Formation energy and volume per atom computed for crystals of space group Amm2

For 10 crystals of space group Amm2 I have put together the formation energy and volume per atom below. None of these numbers are measured. They come from PBE calculations run in CP2K. The mean atomic mass column did not need any calculation, since it comes straight from the chemical formula.

\begin{tabular}{lrrr}
\hline
crystal & formation energy (eV/atom) & volume per atom (Å³) & mean atomic mass (u) \\
\hline
Co2Pt4Ge3 & -0.1965 & 14.67 & 124.0 \\
Pd4Pt2Si3 & -0.6717 & 14.71 & 100.0 \\
Ca2Ir2S5O & -1.0520 & 18.00 & 64.1 \\
Ga4Bi3As & -0.0551 & 31.18 & 122.6 \\
NiPdSi & -0.5238 & 13.10 & 64.4 \\
Sc3BiSe2O4 & -2.3648 & 16.37 & 56.6 \\
Cd4TeS3 & -0.5723 & 28.90 & 84.2 \\
Ge7Sn & 0.0361 & 25.62 & 78.4 \\
Ta2Nb3C5 & -0.2276 & 11.55 & 70.1 \\
Ta2CoCu & 0.0365 & 14.76 & 121.1 \\
\hline
\end{tabular}

In this table the volume per atom and the mean atomic mass show no clear relation to each other. Ga4Bi3As has the largest volume per atom in the table, at 31.18 Å³. The smallest volume per atom belongs to Ta2Nb3C5, at 11.55 Å³.